**Maximum atomic spin moment and maximum gap near the Fermi level of selenium-doped crystals**

The table lists maximum atomic spin moment and maximum gap near the Fermi level for 9 selenium-doped crystals, all computed with LDA in SIESTA. Geometries come from an earlier relaxation with PBEsol.

| crystal | crystal structure | defect | max. spin moment of an atom (μB) | max. gap near the Fermi level (eV) |
|---|---|---|---|---|
| KCl | rock salt | Se-doped, cell of 32 atoms | 0.85 | 3.7 |
| CsCl | CsCl type | Se-doped, cell of 32 atoms | 0.84 | 4.0 |
| CsBr | CsCl type | Se-doped, cell of 32 atoms | 0.84 | 3.5 |
| KI | Immm | Se-doped, −2.25% biaxial strain in the (110) plane, cell of 32 atoms | 0.79 | 3.3 |
| MgF2 | P4_2/mnm | Se-doped, −1% biaxial strain in the (001) plane, cell of 24 atoms | 0.74 | 3.2 |
| Rb2ICl | P4/mmm | Se-doped, cell of 32 atoms | 0.71 | 2.8 |
| K2PtI6 | P4/mnc | Se-doped, cell of 36 atoms | 0.64 | 0.5 |
| Rb4HCl3 | P4/mmm | Se-doped, cell of 32 atoms | 0.53 | 3.0 |
| PbF2 | R-3m | Se-doped, −3% biaxial strain in the (111) plane, cell of 24 atoms | 0.50 | 2.9 |

Where the maximum atomic spin moment is larger, the maximum gap near the Fermi level is mostly larger as well. Compare Se-doped Rb2ICl and Se-doped Rb4HCl3: the maximum atomic spin moment of Se-doped Rb2ICl is larger (0.71 μB against 0.53 μB), while its maximum gap near the Fermi level is smaller (2.8 eV against 3.0 eV).